# Computed net spin moment per atom and density of states near the Fermi level of selected crystals of four elements

This table collects calculated net spin moment per atom and density of states near the Fermi level for 13 crystals of four elements, obtained with PBEsol in GPAW.

| crystal | structure | net moment per atom (μB) | DOS within 0.2 eV of the Fermi level (states/eV per atom) |
|---|---|---|---|
| Fe4Co2NiPt | Amm2 | 1.892 | 0.845 |
| MnGaSe2Cl | P2/m | 0.962 | 0.207 |
| VSiSnC | P3m1 | 0.767 | 0.577 |
| CoPdPtRu | Pmmm | 0.635 | 1.517 |
| BaSrCo2O6 | P4/mmm | 0.520 | 0.697 |
| NaLiV2Se4 | P2/m | 0.500 | 0.989 |
| Ba2VFeO6 | Pmm2 | 0.381 | 0.281 |
| Ti3CrC2N2 | Cmmm | 0.232 | 0.246 |
| LuTiAl2O6 | P4/mmm | 0.100 | 0.291 |
| TiRuBi2O6 | P4/mmm | 0.046 | 0.465 |
| Co3Si2SeS | R3m | 0.043 | 0.637 |
| BaNbFe2O6 | R3 | 0.013 | 0.728 |
| BaSrCr2O6 | Fm-3m | 0.000 | 0.714 |

The net spin moment per atom of Fe4Co2NiPt, 1.892 μB, is the largest value in the table, and that of BaSrCr2O6, 0.000 μB, is the smallest. The density of states near the Fermi level does not follow the net spin moment per atom in any clear way for these crystals.